The table lists the outward shift of the neighbours and density of states near the Fermi level of 8 bismuth vacancies in crystals that contain bismuth, which we calculate with PBE in the unnamed plane-wave code.

```
crystal    crystal structure                                      defect  mean outward shift of neighbours (Å)  DOS within 0.4 eV of the Fermi level (states/eV per atom)
Nb6BiSb                 Pm-3                Bi vacancy, cell of 31 atoms                                −0.067                                                      0.887
Zr3Mo3Bi2                R32                Bi vacancy, cell of 31 atoms                                −0.073                                                      0.862
BaPd2BiSb               Pmm2  Bi vacancy (4-fold site), cell of 29 atoms                                −0.032                                                      0.542
Rb2Bi3                  Fmmm  Bi vacancy (6-fold site), cell of 29 atoms                                 0.687                                                      0.499
PtBi2                   P31m  Bi vacancy (site 2 of 3), cell of 26 atoms                                 0.037                                                      0.479
Bi                      R-3m                Bi vacancy, cell of 31 atoms                                −0.455                                                      0.390
Ga2BiSb                  R3m                Bi vacancy, cell of 27 atoms                                −0.411                                                      0.229
BaBiO3                  C2/m  Bi vacancy (site 1 of 2), cell of 29 atoms                                 0.110                                                      0.101
```

The density of states near the Fermi level does not follow the outward shift of the neighbours in any clear way in this set. Of all entries, the Bi vacancy in Rb2Bi3 shows the largest outward shift of the neighbours (0.687 Å) and the Bi vacancy in Bi the smallest outward shift of the neighbours (−0.455 Å).